### Young's modulus and elastic constant C44 for crystals of space group P-62m

This section collects Young's modulus and elastic constant C44 for 8 crystals of space group P-62m. All values are my own PET-OMAD-S results from UPET.

```
crystal,Young's modulus (GPa),C44 (GPa)
BaI2,24.59,12
CaHgAs,27.54,13
BaBr2,31.91,14
BaCl2,39.27,17
BaF2,68.79,25
HfAgSn,76.88,53
PdMoGe,203.43,97
ZrTa2N3,406.61,183
```

The elastic constant C44 ranges from 12 GPa for BaI2 to 183 GPa for ZrTa2N3. The order by Young's modulus and the order by elastic constant C44 agree for every crystal in the table. Taking only the 4 crystals that contain barium, the mean elastic constant C44 is 17 GPa, compared with 86 GPa for all other entries.